**Results on mean nearest-neighbour distance and band gap for crystals of space group I-4m2**

Calculations with WC in GPAW 26.7.0 have now been completed for 11 crystals of space group I-4m2, and the table presents the resulting mean nearest-neighbour distance and band gap. It should be stated that calculations of this kind do not establish whether all of these crystals can be made, and some of them exist only on paper.

```
crystal      mean nearest-neighbour distance (Å)  band gap (eV)
In2BAsP2                                    2.33            0.0
Al2BAsP2                                    2.23            0.6
In3AsP2                                     2.56            0.2
Al3P2N                                      2.17            0.8
ZrTiO4                                      1.98            2.3
Ga3As2P                                     2.42            0.7
In3Sb2P                                     2.70            0.0
Ga3SbAs2                                    2.51            0.0
AlGa2As3                                    2.46            0.8
Sc2GeTe2Se2                                 2.75            0.2
SrCu4PbO4                                   1.96            1.3
```

The mean nearest-neighbour distance ranges from 1.96 Å for SrCu4PbO4 to 2.75 Å for Sc2GeTe2Se2. Where the mean nearest-neighbour distance is larger, the band gap is usually smaller. In3AsP2 and In2BAsP2 form an exception: the larger mean nearest-neighbour distance belongs to In3AsP2 (2.56 Å, compared with 2.33 Å), whereas its band gap (0.2 eV) is larger than that of In2BAsP2 (0.0 eV). A further exception is found for AlGa2As3 and Al2BAsP2. The mean nearest-neighbour distance of AlGa2As3 is larger (2.46 Å against 2.23 Å), yet its band gap is larger than that of Al2BAsP2 (0.8 eV against 0.6 eV). ZrTiO4 and SrCu4PbO4 have nearly the same mean nearest-neighbour distance (1.98 Å and 1.96 Å) but clearly different values of band gap (2.3 eV and 1.3 eV).